Consider the following 14 point defects in crystals that contain silicon. Their maximum shift of a host atom and outward shift of the neighbours were calculated using tblite at the GFN1-xTB level, and the results are given in the table.

```
crystal,crystal structure,defect,max. shift of a host atom (Å),mean outward shift of neighbours (Å)
Si5Ge7Sn2,Imm2,"Ge-on-Sn antisite, cell of 28 atoms",0.2,-0.15
SiGe2Sn,Cm,"Si-on-Sn antisite (site 2 of 3), cell of 36 atoms",0.2,-0.18
CoSi,P2_13,"Co vacancy, cell of 31 atoms",0.1,-0.02
Si3Ge4Sn,P-4m2,"Si vacancy (site 2 of 2), cell of 31 atoms",0.1,-0.12
SiGe4Sn3,P3m1,"Sn vacancy (site 3 of 3), cell of 31 atoms",0.4,-0.42
Si3Ge2Sn,Imm2,"Ge vacancy (next to 2 Ge and 2 Sn), cell of 29 atoms",0.6,-0.31
SiSn3,P-4m2,"Sn vacancy (next to 4 Sn), cell of 31 atoms",0.8,-0.84
SiGe3,Cm,"Ge vacancy (site 3 of 9), cell of 35 atoms",0.2,-0.07
Si2Ge3Sn,P3m1,"Si-on-Sn antisite (site 1 of 2), cell of 36 atoms",0.2,-0.18
Si3Ge3SnC,Pmm2,"Ge-on-Sn antisite, cell of 32 atoms",0.2,-0.14
Si5Ge5Sn2,Cm,"Si-on-Sn antisite (site 2 of 2), cell of 36 atoms",0.2,-0.18
Si8Ge7Sn,R3m,"Sn-on-Si antisite (site 5 of 8), cell of 48 atoms",0.2,0.18
Si7Sn,Pm,"Si-on-Sn antisite, −1% biaxial strain in the (001) plane, cell of 32 atoms",0.3,-0.20
Si6Ge5C,P3m1,"Ge vacancy (site 1 of 5), cell of 35 atoms",0.6,-0.51
```

The maximum shift of a host atom and the outward shift of the neighbours broadly move in opposite directions: the crystals with a larger maximum shift of a host atom are, for the most part, those with a smaller outward shift of the neighbours. This does not hold for every pair. Although the maximum shift of a host atom of the Sn-on-Si antisite in Si8Ge7Sn (0.2 Å) is larger than that of the Si vacancy in Si3Ge4Sn (0.1 Å), the outward shift of the neighbours of the Sn-on-Si antisite in Si8Ge7Sn is larger: 0.18 Å against -0.12 Å. No crystal in the table exceeds the outward shift of the neighbours of the Sn-on-Si antisite in Si8Ge7Sn, which is 0.18 Å, and none falls below that of the Sn vacancy in SiSn3, which is -0.84 Å.